**Lead-doped crystals: substitution energy, maximum gap near the Fermi level and distance to the site's neighbours**

The table lists the substitution energy, maximum gap near the Fermi level and distance to the site's neighbours of 9 lead-doped crystals, calculated with rev-vdW-DF2 in VASP.

```
crystal     crystal structure                      defect  substitution energy (eV)  max. gap near the Fermi level (eV)  mean distance to neighbours (Å)
GeSb2S4                   R3m  Pb-doped, cell of 28 atoms                      -0.5                                0.22                             2.90
GeSb2Te2S2                R3m  Pb-doped, cell of 28 atoms                      -0.4                                0.36                             3.05
GeSb2Te4                  R3m  Pb-doped, cell of 28 atoms                      -0.4                                0.22                             3.19
SbI3                      R-3  Pb-doped, cell of 32 atoms                       0.0                                2.00                             3.18
GeBi2Te4                 R-3m  Pb-doped, cell of 28 atoms                       0.1                                0.46                             3.21
Sb2S3                    C2/m  Pb-doped, cell of 30 atoms                       0.1                                0.68                             2.77
BiSI                     Pnma  Pb-doped, cell of 24 atoms                       0.7                                1.59                             2.86
Bi2BrClO2                P4mm  Pb-doped, cell of 24 atoms                       1.3                                1.99                             2.41
ScAlSe3                  P3m1  Pb-doped, cell of 35 atoms                       2.0                                1.52                             2.87
```

In most cases, the maximum gap near the Fermi level is larger where the substitution energy is higher. One case against the trend: for Pb-doped ScAlSe3 the substitution energy is 2.0 eV and the maximum gap near the Fermi level is 1.52 eV, for Pb-doped SbI3 the substitution energy is 0.0 eV and the maximum gap near the Fermi level is 2.00 eV. The higher substitution energy here comes with the smaller maximum gap near the Fermi level. Defect energies are for neutral defects and for atoms exchanged with the pure elements.